Effective electron mass and mean nearest-neighbour distance of crystals that contain nitrogen

Calculated with rev-vdW-DF2 in VASP 6.6.1, the effective electron mass and mean nearest-neighbour distance of 13 crystals that contain nitrogen are summarized in the following table.

```
crystal      structure  electron mass (mₑ)  mean nearest-neighbour distance (Å)
YGa4InN6          P3m1               0.135                                1.993
MoTeN3F3            Cm               0.262                                1.681
AlB3PN3          P-6m2               0.319                                1.787
InBN2             Aem2               0.484                                1.616
GaB3P2N2           R3m               0.512                                1.724
ScB2N3            Fmm2               0.519                                1.550
GaBN2             Amm2               0.560                                1.563
B2PN              Pmm2               0.674                                1.563
CuPbH12N2O6        P-1               0.799                                1.111
TiN2O6F2         P-3m1               0.931                                1.416
Cu2C2SN2O           Pm               1.061                                1.419
AlBN2               Cm               1.520                                1.574
CuGeH12N2O6        P-1               2.921                                1.096
```

At 1.993 Å, the mean nearest-neighbour distance of YGa4InN6 is the largest in the table. That of CuGeH12N2O6, 1.096 Å, is the smallest. Crystals with a larger effective electron mass tend to have a smaller mean nearest-neighbour distance. Exceptions do occur. AlBN2 has a larger effective electron mass than ScB2N3 (1.520 mₑ against 0.519 mₑ), yet its mean nearest-neighbour distance is larger (1.574 Å against 1.550 Å).